With MACE-MPA-0 in MACE 0.3.16, the transverse speed of sound and elastic constant C13 were calculated for 12 crystals that contain rubidium. The results are listed in the table.

| crystal | structure | transverse speed of sound (km/s) | C13 (GPa) |
|---|---|---|---|
| Rb2K2Br2O | I4/mmm | 1.607 | 8.4 |
| RbNiP3O9 | R3 | 3.201 | 10.9 |
| Rb3I2Br | P-3m1 | 1.212 | 8.2 |
| RbScPBr | R3m | 2.155 | 25.6 |
| RbMg4As2P | P4/mmm | 2.208 | 8.1 |
| RbLiSO4 | P6_3 | 2.559 | 21.5 |
| Rb4ZnAsP | R3m | 1.341 | 7.5 |
| RbInS2 | I4/mcm | 1.754 | 4.4 |
| RbLaRu2O6 | P4/mmm | 2.918 | 139.6 |
| RbHf2GaO6 | P4/mmm | 3.331 | 51.6 |
| RbBiTe2 | P6_3/mmc | 1.427 | 11.5 |
| RbYHf2O6 | P4/mmm | 3.369 | 94.5 |

The transverse speed of sound ranges from 1.212 km/s for Rb3I2Br to 3.369 km/s for RbYHf2O6. A tendency is seen between elastic constant C13 and transverse speed of sound. Where the elastic constant C13 is higher, the transverse speed of sound is mostly higher too. Against this tendency, the transverse speed of sound of RbBiTe2 (1.427 km/s) is lower than that of RbMg4As2P (2.208 km/s), although RbBiTe2 has a higher elastic constant C13 (11.5 GPa against 8.1 GPa). Rb3I2Br and RbInS2 form a further exception. Elastic constant C13: 8.2 GPa for Rb3I2Br, 4.4 GPa for RbInS2. So the higher elastic constant C13 belongs to Rb3I2Br. Transverse speed of sound: 1.212 km/s for Rb3I2Br, 1.754 km/s for RbInS2. Against the tendency, the transverse speed of sound of Rb3I2Br is lower. Nearly equal elastic constant C13 does not mean equal transverse speed of sound here. Rb3I2Br has 8.2 GPa and 1.212 km/s. RbMg4As2P has 8.1 GPa and 2.208 km/s.